Using PBE as implemented in CP2K 2026.2, the surface energy relative to the bulk and H2, minimum direct gap and electron affinity of 11 films that contain germanium were calculated. The results are shown below.

| crystal | crystal structure | film | surface energy against bulk and H2 (J/m²) | minimum direct gap (eV) | electron affinity (eV) |
|---|---|---|---|---|---|
| SiGeSn2(001) | C2/m | 7.5 Å, H-capped | 0.738 | 0.880 | 4.1 |
| SiGe4Sn(11-20) | P3m1 | 8.2 Å, H-capped | 0.276 | 1.148 | 3.7 |
| SiGe2(100) | C2/m | 18.0 Å, H-capped | 0.255 | 0.885 | 3.7 |
| SiGe2Sn(11-20) | R3m | 8.3 Å, H-capped | 0.241 | 1.221 | 3.6 |
| Si3Ge2(100) | C2/m | 11.4 Å, H-capped | 0.300 | 1.155 | 3.6 |
| Si2Ge3Sn(010) | Imm2 | 18.2 Å, H-capped | 0.216 | 0.524 | 3.5 |
| Si3GeSn2(100) | Imm2 | 4.1 Å, H-capped | 0.214 | 1.425 | 3.3 |
| Si4Ge(100) | C2/m | 5.6 Å, H-capped | 0.191 | 1.886 | 3.2 |
| Si5Ge(010) | Imm2 | 5.8 Å, H-capped | 0.089 | 1.550 | 3.1 |
| Si2GeSn(11-20) | P3m1 | 6.2 Å, H-capped | 0.196 | 2.377 | 3.1 |
| SiGe(100) | Pmma | 5.9 Å, H-capped | 0.204 | 1.639 | 2.8 |

Of all entries, SiGe(100) has the smallest electron affinity at 2.8 eV, and SiGeSn2(001) the largest at 4.1 eV. In general, the electron affinity tends to be larger where the surface energy relative to the bulk and H2 is higher, though not in every case. Si3Ge2(100) goes against this trend. Its surface energy relative to the bulk and H2 is higher than that of SiGe2(100), 0.300 J/m² against 0.255 J/m². Yet its electron affinity is smaller, 3.6 eV against 3.7 eV.